Computed density, band gap, formation energy and volume per atom of crystals of space group P2_1/c that contain oxygen

The table below lists density, band gap, formation energy and volume per atom for 7 crystals of space group P2_1/c that contain oxygen. All values were calculated with PBE in CP2K 2026.2.

```
crystal,density (g/cm³),band gap (eV),formation energy (eV/atom),volume per atom (Å³)
TaNO,10.9,2.0,-2.02,10.7
WTeO6,6.6,1.0,-1.27,12.9
Ca2TaBiO6,6.5,0.7,-2.42,14.4
CaLa2ZrO6,5.6,4.5,-3.33,14.9
CaLa2TiO6,5.5,3.3,-3.24,13.9
Ca2VSbO6,4.7,0.0,-2.23,12.4
TiO2,4.4,2.3,-2.99,10.0
```

In most cases, a higher formation energy goes with a smaller band gap. An exception: TaNO has a higher formation energy than Ca2TaBiO6 (-2.02 eV/atom, -2.42 eV/atom), but a larger band gap (2.0 eV, 0.7 eV).

With PBE, calculated band gaps usually come out smaller than measured ones. With PBE, volumes are usually a little larger than measured. This makes the densities a little too low. Caveat: a calculated result does not mean the crystal can be made. Some of these crystals exist only on paper.